Here are calculated values for 16 crystals of space group Pnma, covering volume per atom and band gap, obtained with r2SCAN using VASP 6.6.1. The mean atomic mass given in the table is derived from the formula alone.

```
crystal	volume per atom (Å³)	mean atomic mass (u)	band gap (eV)
Cs2Se	44.94	114.9	2.4
TlPbCl3	29.64	103.6	3.3
Sr2Sn	38.33	98.0	0.5
KPbBr3	33.64	97.2	3.7
Sr2Ge	33.71	82.6	0.7
MoGe2	15.72	80.4	0.0
TaCuS3	19.95	68.1	0.6
Sr2Si	33.42	67.8	0.6
NiGe	13.27	65.7	0.0
Ca2In	32.23	65.0	0.0
Ni3B	9.16	46.7	0.0
Y2O3	12.81	45.2	3.3
TiNiSi	12.98	44.9	0.0
CoB	7.57	34.9	0.0
MgGeO2	13.37	32.2	1.4
Na2S	21.06	26.0	2.9
```

The volume per atom spans from 7.57 Å³ for CoB up to 44.94 Å³ for Cs2Se. As a rough rule in this table, the mean atomic mass is higher for crystals whose volume per atom is larger, although not every pair follows it. This does not hold for Na2S and Ni3B: the volume per atom of Na2S is larger (21.06 Å³ compared with 9.16 Å³), but its mean atomic mass is lower, 26.0 u against 46.7 u. The same happens with Ca2In and MoGe2, where Ca2In has a larger volume per atom of 32.23 Å³ against 15.72 Å³ for MoGe2 and still ends up with a lower mean atomic mass, 65.0 u as opposed to 80.4 u.